Calculations with r2SCAN+D3(BJ) in VASP yield the band gap and volume per atom of 11 crystals of space group Amm2, which the table collects.

| crystal | band gap (eV) | volume per atom (Å³) |
|---|---|---|
| B6PN5 | 0.513 | 10.04 |
| B6AsN5 | 0.000 | 10.13 |
| Al3B5N8 | 3.090 | 10.87 |
| B2PN | 1.160 | 12.47 |
| Al2GaBN4 | 2.362 | 13.45 |
| AlBAsN | 1.643 | 16.06 |
| Ge7Sn | 0.000 | 24.08 |
| Al3GaSb2As2 | 0.803 | 25.64 |
| Ga2In2Sb3P | 0.000 | 29.12 |
| Cs2AgAuO2 | 1.618 | 29.49 |
| Hg8Te6SeS | 0.000 | 32.93 |

Ga2In2Sb3P and Cs2AgAuO2 have nearly the same volume per atom, 29.12 Å³ and 29.49 Å³, but clearly different band gap: 0.000 eV against 1.618 eV. The table shows no clear relation between volume per atom and band gap. The 4 crystals that contain aluminium have a mean band gap of 1.974 eV, the others one of 0.470 eV.